# Calculated effective electron mass, band gap and effective hole mass for crystals of three elements

All 10 crystals of three elements in the table were run with PBEsol+D3 in SIESTA, and the columns give effective electron mass, band gap and effective hole mass.

| crystal | structure | electron mass (mₑ) | band gap (eV) | hole mass (mₑ) |
|---|---|---|---|---|
| Zn4TeSe3 | P-43m | 0.100 | 1.233 | 0.219 |
| InSbSe3 | R3m | 0.237 | 0.344 | 0.275 |
| LiMgAs | half-Heusler | 0.282 | 1.454 | 0.281 |
| Al4AsP3 | P-43m | 0.287 | 1.112 | 0.307 |
| Mg4TeSe3 | P-43m | 0.213 | 2.208 | 0.474 |
| Si4SnC5 | I-4m2 | 0.288 | 1.010 | 0.532 |
| Ca2AsBr | R-3m | 0.405 | 1.362 | 0.538 |
| MgGeN2 | Pna2_1 | 0.236 | 2.706 | 0.567 |
| LiAsI4 | C2/m | 0.363 | 1.277 | 0.853 |
| K3CdH5 | I4/mcm | 0.528 | 3.372 | 1.843 |

The largest effective electron mass in the table belongs to K3CdH5 at 0.528 mₑ, and the smallest to Zn4TeSe3 at 0.100 mₑ. By and large, the effective hole mass is larger for crystals whose effective electron mass is larger. Against the tendency, Al4AsP3 and MgGeN2 stand the other way round in effective hole mass: Al4AsP3 has the larger effective electron mass (0.287 mₑ vs. 0.236 mₑ), but an effective hole mass of 0.307 mₑ, which is smaller than 0.567 mₑ. Another case that goes against the trend is InSbSe3 versus Mg4TeSe3. InSbSe3 has the larger effective electron mass (0.237 mₑ against 0.213 mₑ), yet its effective hole mass of 0.275 mₑ is smaller than the 0.474 mₑ of Mg4TeSe3. If you take the 3 crystals that contain selenium, their effective electron mass averages 0.183 mₑ, while the rest come to 0.341 mₑ.